For 14 point defects in crystals that contain selenium, I calculated the distance to the site's neighbours and change in volume per atom with MACE-MPA-0 as implemented in MACE. The results are collected in the following table.

| crystal | crystal structure | defect | mean distance to neighbours (Å) | change in volume (%) |
|---|---|---|---|---|
| Sn2PbTeSe2 | P2_1 | Bi-doped, cell of 24 atoms | 3.125 | 0.12 |
| PbSe | rock salt | As-doped, cell of 32 atoms | 3.027 | -0.61 |
| Sb4Te5Se | Cm | 25% Si | 2.947 | -2.47 |
| Zn3TeSeS | P3m1 | I-doped, cell of 36 atoms | 2.872 | 2.29 |
| Sn4PbSe5 | I4/mmm | 10% Cl | 3.133 | 1.25 |
| RhSe2 | Pa-3 | 12.5% Sb | 2.575 | 2.41 |
| LiGaSeS | Pmn2_1 | Zn-doped, cell of 32 atoms | 2.412 | 0.18 |
| Mg3Zn3SeS5 | P3m1 | 20% P | 2.458 | 0.78 |
| Mg6TeSe3S2 | P3m1 | Sb-doped, cell of 36 atoms | 2.781 | 2.44 |
| MgZn2Se3 | P3m1 | Al-doped, cell of 24 atoms | 2.462 | -0.71 |
| NbAu3Se3S | R3m | W-doped, cell of 32 atoms | 2.421 | -0.18 |
| ZnCd3Te3Se | R3m | Sb-doped, cell of 32 atoms | 2.708 | 0.15 |
| PdSe2 | Pa-3 | 6.25% Cl | 2.692 | -0.21 |
| SrYCuSe3 | Cmcm | Zn-doped, cell of 36 atoms | 2.490 | 0.18 |

In this table I see no clear relation between the change in volume per atom and the distance to the site's neighbours.